**Minimum direct gap, electron affinity and mean nearest-neighbour distance of films with (010) faces**

The table below gathers 7 films with (010) faces and gives their minimum direct gap, electron affinity and mean nearest-neighbour distance, all calculated with r2SCAN in VASP 6.6.1.

| crystal | crystal structure | film | minimum direct gap (eV) | electron affinity (eV) | mean nearest-neighbour distance (Å) |
|---|---|---|---|---|---|
| Sr3P4(010) | Fdd2 | 4.3 Å | 1.6 | 1.67 | 2.5783 |
| Na3PN2O6(010) | Imm2 | 10.5 Å | 2.8 | 2.80 | 1.6017 |
| GaAlN2(010) | Cm | 7.9 Å | 2.6 | 3.27 | 1.8565 |
| CdP2(010) | Pna2_1 | 11.0 Å | 1.1 | 3.84 | 2.3121 |
| Al2BAs3(010) | Imm2 | 11.4 Å | 1.2 | 3.98 | 2.2292 |
| Al4GaSb5(010) | Imm2 | 10.9 Å | 1.5 | 4.18 | 2.6577 |
| TiO2(010) | Pbcn | 5.6 Å | 3.2 | 4.58 | 1.8348 |

As a rule, crystals with a larger mean nearest-neighbour distance here have a smaller minimum direct gap, though the pattern is not without exceptions. Sr3P4(010) and Al2BAs3(010) go against the tendency: Sr3P4(010) has the larger mean nearest-neighbour distance of the two (2.5783 Å against 2.2292 Å), while its minimum direct gap is larger (1.6 eV against 1.2 eV). Also at odds with the trend are Al4GaSb5(010) and CdP2(010). The mean nearest-neighbour distance of Al4GaSb5(010) is larger (2.6577 Å against 2.3121 Å for CdP2(010)), and yet CdP2(010) shows a minimum direct gap of 1.1 eV while that of Al4GaSb5(010) is 1.5 eV, so it is Al4GaSb5(010) whose minimum direct gap is larger. The mean nearest-neighbour distance spans a range from 1.6017 Å for Na3PN2O6(010) up to 2.6577 Å for Al4GaSb5(010).